The defect formation energy, maximum shift of a host atom and density of states near the Fermi level of 6 point defects in crystals that contain niobium are listed in the table below. All values were calculated with r2SCAN+D3(BJ)-ATM in the unnamed plane-wave code.

| crystal | crystal structure | defect | defect formation energy (eV) | max. shift of a host atom (Å) | DOS within 0.4 eV of the Fermi level (states/eV per atom) |
|---|---|---|---|---|---|
| Ta2Nb3N5 | P-6m2 | N vacancy (site 3 of 3), cell of 39 atoms | 5.03 | 0.024 | 0.2 |
| NbVN2 | P-6 | Nb vacancy (site 1 of 3), cell of 35 atoms | 2.95 | 0.176 | 0.2 |
| NbN | NiAs type | N interstitial, cell of 37 atoms | 4.44 | 0.650 | 0.2 |
| NbSnS4 | P2/m | S interstitial, cell of 25 atoms | 1.13 | 1.005 | 0.3 |
| NbMoSe2S2 | P3m1 | S vacancy (next to 3 Mo), cell of 23 atoms | 3.64 | 0.082 | 0.4 |
| Nb15In | Pm-3m | N interstitial, cell of 33 atoms | -2.36 | 0.414 | 1.0 |

Averaged over the 3 crystals that contain nitrogen, the density of states near the Fermi level is 0.2 states/eV per atom. For the other crystals, the average is 0.6 states/eV per atom. Crystals with a higher density of states near the Fermi level tend to have a lower defect formation energy. An exception to this tendency is provided by the S vacancy in NbMoSe2S2 and the Nb vacancy in NbVN2: the S vacancy in NbMoSe2S2 has the higher density of states near the Fermi level of the two (0.4 states/eV per atom against 0.2 states/eV per atom), yet its defect formation energy (3.64 eV) is higher than that of the Nb vacancy in NbVN2 (2.95 eV).